## Net spin moments per atom across crystals that contain chromium

I ran 9 crystals that contain chromium through CP2K 2026.2 at the PBE level. The table gives their net spin moments per atom. Before these runs, the structures were relaxed with a different method, PBEsol. I didn't calculate the mean atomic mass. It's taken from the formula of each crystal.

```
crystal     structure  net moment per atom (μB)  mean atomic mass (u)
Cr2NClF2         Pmmm                      0.78                  31.9
LiCrO2           R-3m                      0.75                  22.7
HfCrCN           P3m1                      0.49                  64.1
Nb2CrCN2         Immm                      0.39                  46.3
CrFeTe2         P-3m1                      1.01                  90.8
Ti2CrN3          C2/m                      0.24                  31.6
Ta3NbCr2N6         P3                      0.20                  68.6
Cr6As5P           R32                      1.19                  59.8
CrAgSnS4         P2/m                      0.42                  58.1
```

I looked for a relation between net spin moment per atom and mean atomic mass. In this table there isn't a clear one. Group the crystals by whether they contain nitrogen. The 5 that do have a mean net spin moment per atom of 0.42 μB. The others come to 0.84 μB.